The table below gives the density and mean nearest-neighbour distance of 12 crystals of the CsCl type, calculated with BEEF-vdW in VASP 6.6.1. The mean atomic mass is not a calculated result but follows from the formula.

| crystal | mean atomic mass (u) | density (g/cm³) | mean nearest-neighbour distance (Å) |
|---|---|---|---|
| AlFe | 41 | 5.777 | 2.4914 |
| AlNi | 43 | 5.841 | 2.5104 |
| FeCo | 57 | 8.218 | 2.4697 |
| YAl | 58 | 4.134 | 3.1152 |
| VMo | 73 | 8.386 | 2.6633 |
| FeSn | 87 | 9.384 | 2.7172 |
| VW | 117 | 13.278 | 2.6717 |
| VRe | 119 | 14.064 | 2.6298 |
| NiAu | 128 | 14.437 | 2.6731 |
| AuPd | 152 | 14.601 | 2.8194 |
| PbTe | 167 | 8.411 | 3.5015 |
| AuPt | 196 | 18.844 | 2.8206 |

Where the mean nearest-neighbour distance is larger, the mean atomic mass is generally higher too. YAl is an exception: its mean nearest-neighbour distance is larger than that of VRe (3.1152 Å against 2.6298 Å), yet its mean atomic mass is lower (58 u against 119 u). The values of mean nearest-neighbour distance span the interval between FeCo, with 2.4697 Å, and PbTe, with 3.5015 Å.